Each of the 18 crystals that contain carbon below appears with its Debye temperature, bulk modulus and elastic constant C33, computed with PET-OMAD-S in UPET 0.3.1.

```
crystal	structure	elastic Debye temperature (K)	bulk modulus (GPa)	C33 (GPa)
YMg2AsC	P4mm	447	75	77.99
CaZnC2O6	R-3	499	97	107.53
Al4TeSeC2	R3m	387	72	109.17
In2CS	P3m1	294	69	130.81
ScB2C2	P4/mbm	941	189	225.86
HfNbSiC	R3m	348	168	269.95
Ta2Al3C4	P6_3/mmc	623	214	356.04
Hf5C2N3	R-3m	508	249	428.04
Ta6CN2	P312	409	264	428.61
Zr2TiC3	I4/mmm	716	218	491.07
Si7GeC8	R3m	1026	209	503.55
SiC	R-3m	1051	196	518.49
Ti2VC3	I4/mmm	856	252	543.72
Hf2NbC3	I4/mmm	551	247	561.12
Nb6C5N	P-31m	645	287	583.22
NbC	WC type	565	261	602.83
HfWC2	P4/mmm	479	293	637.51
NbMo2CN2	P3m1	668	317	648.29
```

Where the bulk modulus is higher, the elastic constant C33 is in most cases higher too. One case against the tendency: Hf5C2N3, with a higher bulk modulus than SiC (249 GPa against 196 GPa), has an elastic constant C33 of 428.04 GPa, which is lower than the 518.49 GPa of SiC. For bulk modulus, the extremes are NbMo2CN2 with 317 GPa and In2CS with 69 GPa.